Here are calculated values for 13 films with (010) faces, covering electron affinity and band gap, obtained with LAK using VASP. Before these calculations, all structures had been relaxed with PBE.

```
crystal              crystal structure                   film  electron affinity (eV)  band gap (eV)
Ta2O5(010)                        Cmmm                 19.7 Å                    4.40           1.53
Al2GaAs2P(010)                    Imm2                 18.0 Å                    3.97           1.66
AlGaIn2As4(010)                     Cm                 10.5 Å                    3.92           1.39
Al3Ga3Bi2SbAs3(010)                 Cm                 19.2 Å                    3.74           0.61
MgHf2O5(010)                      Cmcm                 10.3 Å                    3.69           3.86
K2TaAgS4(010)                     Fddd                 10.1 Å                    3.24           2.08
CaMgC4(010)                         Cm                  7.4 Å                    2.97           3.34
AlBN2(010)                          Cm                  8.2 Å                    2.58           2.38
CaMgF4(010)                       Cmmm                  7.1 Å                    2.58           6.46
YScInN3(010)                         –  7 Å, Y at the surface                    2.36           1.73
MgSiN2(010)                     Pna2_1                  9.7 Å                    2.33           3.41
MgSn2O3(010)                    P2_1/m                  4.0 Å                    2.26           2.83
ZrHfO4(010)                     P2_1/m                  7.2 Å                    2.18           4.15
```

There is a general tendency for the band gap to be smaller where the electron affinity is larger, with some exceptions. The trend breaks for MgHf2O5(010) relative to YScInN3(010), where a larger electron affinity (3.69 eV rather than 2.36 eV) comes with a band gap that is larger, namely 3.86 eV rather than 1.73 eV. The electron affinity spans from 2.18 eV for ZrHfO4(010) up to 4.40 eV for Ta2O5(010).